**Crystals that contain arsenic: maximum atomic spin moment and band gap on the k-point mesh**

I computed maximum atomic spin moment and band gap on the k-point mesh for 10 crystals that contain arsenic with r2SCAN, using VASP. The results are in the table. All structures had been relaxed with PBE+U first. A gap below 0.1 eV counts as zero.

| crystal | structure | max. spin moment of an atom (μB) | gap on the k-point mesh (eV) |
|---|---|---|---|
| KNiAsO4 | R-3 | 1.7 | 2.8 |
| Cs2MnAs2O7 | Cc | 4.5 | 2.0 |
| RbMn3As5O19 | Cm | 2.9 | 1.2 |
| Tl2NiAsO4 | P2_1 | 1.0 | 1.1 |
| RbCoAs3O9 | P1 | 2.7 | 1.1 |
| Ni2HgAs2O8 | Fddd | 1.7 | 0.9 |
| LiVAsO4 | Cmcm | 2.6 | 0.7 |
| Ca2CoAsO6 | C2/m | 3.0 | 0.6 |
| V2NiAs2O8 | P2_1/c | 2.6 | 0.4 |
| Co3As4O14 | P-1 | 3.0 | 0.0 |

- Of all entries, KNiAsO4 has the largest band gap on the k-point mesh (2.8 eV) and Co3As4O14 the smallest (0.0 eV).
- There is no obvious link between the maximum atomic spin moment and the band gap on the k-point mesh in these data.
- Mean band gap on the k-point mesh: 0.6 eV for the 3 crystals that contain cobalt, 1.3 eV for the rest.

Calculations of this kind do not show whether all of these crystals can be made. Some exist only on paper.